# Computed values for single layers that contain nitrogen: in-plane Young's modulus and mean nearest-neighbour distance

The following table contains the in-plane Young's modulus and mean nearest-neighbour distance of 12 single layers that contain nitrogen. None of the values are measured. They were obtained from calculations with PBE in VASP.

```
crystal	in-plane Young's modulus (N/m)	mean nearest-neighbour distance (Å)
B4PN3	210	1.518
AlB2N3	186	1.521
AlB3N4	182	1.501
AlBN2	149	1.539
Al2BN3	149	1.583
GeBrN	148	2.183
HfIN	145	2.450
Al3BN4	136	1.624
ZrBrN	130	2.361
HfNCl	124	2.330
SnBrN	112	2.358
GaN	110	1.854
```

In this set, HfIN stands at the top in mean nearest-neighbour distance, with 2.450 Å, and AlB3N4 at the bottom, with 1.501 Å. As a rule, though not without exceptions, the crystals whose in-plane Young's modulus is higher are those whose mean nearest-neighbour distance is smaller. A case that does not fit is that of HfIN and GaN. The in-plane Young's modulus is 145 N/m for HfIN and 110 N/m for GaN, and the mean nearest-neighbour distance is 2.450 Å and 1.854 Å, so the crystal with the higher in-plane Young's modulus here has the larger mean nearest-neighbour distance. The crystals AlBN2 and GeBrN have nearly the same in-plane Young's modulus (149 N/m and 148 N/m), but clearly different values of mean nearest-neighbour distance (1.539 Å and 2.183 Å).